Band gaps across crystals of space group Cm that contain nitrogen

I ran r2SCAN calculations in VASP 6.6.1 on 10 crystals of space group Cm that contain nitrogen, and the table below collects their band gaps. Before these calculations, all structures were relaxed with PBE. Unlike the other columns, the mean atomic mass follows from the formula alone.

```
crystal       mean atomic mass (u)  band gap (eV)
Zr2HfTiN4                     58.1           0.00
ZrHfTa2Nb2N6                  75.1           0.00
Al3Ga3AsN5                    36.3           0.00
Ti2Nb3MoN6                    46.2           0.00
Ta5NbC2N4                     89.8           0.00
ScBN2                         20.9           0.91
GaInBN3                       39.6           1.58
ScAlGa2N4                     33.4           1.93
Al6AsPN4                      27.0           2.67
AlGa2N3                       34.7           2.70
```

The mean atomic mass and the band gap tend to move in opposite directions in this table. AlGa2N3 and ScBN2 do not fit the tendency. With 34.7 u against 20.9 u, AlGa2N3 has the higher mean atomic mass, while its band gap of 2.70 eV is larger than the 0.91 eV of ScBN2. Averaged over the 4 crystals that contain aluminium, the band gap is 1.82 eV, against 0.42 eV for the rest.